Listed below are 19 crystals that contain sodium with their mean nearest-neighbour distance and band gap, as computed with r2SCAN in VASP.

| crystal | structure | mean nearest-neighbour distance (Å) | band gap (eV) |
|---|---|---|---|
| Na3LiI4 | Pm-3m | 3.180 | 4.577 |
| NaS | CsCl type | 2.913 | 0.000 |
| Na4HgP2 | R-3m | 2.685 | 1.249 |
| Na2AlBS4 | I-4 | 2.192 | 4.170 |
| Na3P | ReO3 type | 2.739 | 0.597 |
| NaBi | P4/mmm | 3.408 | 0.000 |
| NaLi2Sb | Heusler | 2.945 | 1.186 |
| NaLaZr2O6 | Pmma | 2.158 | 4.145 |
| Na3LuF6 | P2_1/c | 2.164 | 6.437 |
| Na2BH4ClO4 | P4/nmm | 1.363 | 5.551 |
| NaLiSn4As4 | P2/m | 2.740 | 0.000 |
| Na2InSn | F-43m | 3.236 | 0.000 |
| Na2MnF6 | Fm-3m | 1.998 | 3.404 |
| NaAlSeS | R3m | 2.334 | 1.460 |
| BaNaVF6 | P312 | 2.056 | 1.135 |
| Na3As | P6_3/mmc | 2.935 | 0.723 |
| NaMgF3 | Pnma | 2.032 | 8.128 |
| Na2AlGaF8 | Amm2 | 1.911 | 6.681 |
| NaCrS2 | R-3m | 2.531 | 1.684 |

The table shows a tendency for the mean nearest-neighbour distance and the band gap to vary in opposite directions. Na3LiI4 and BaNaVF6 are one exception. Na3LiI4 has the larger mean nearest-neighbour distance of the two, 3.180 Å compared with 2.056 Å, while its band gap, 4.577 eV, is larger than that of BaNaVF6, 1.135 eV. Another exception concerns Na3LuF6 and Na2MnF6. The mean nearest-neighbour distance of Na3LuF6, 2.164 Å, is larger than that of Na2MnF6, 1.998 Å, yet the band gap of Na3LuF6, 6.437 eV, is larger than that of Na2MnF6, 3.404 eV. The mean nearest-neighbour distance is largest for NaBi, at 3.408 Å, and smallest for Na2BH4ClO4, at 1.363 Å. Whether each of these crystals can be prepared is not determined by such calculations. Some are known only as theoretical structures.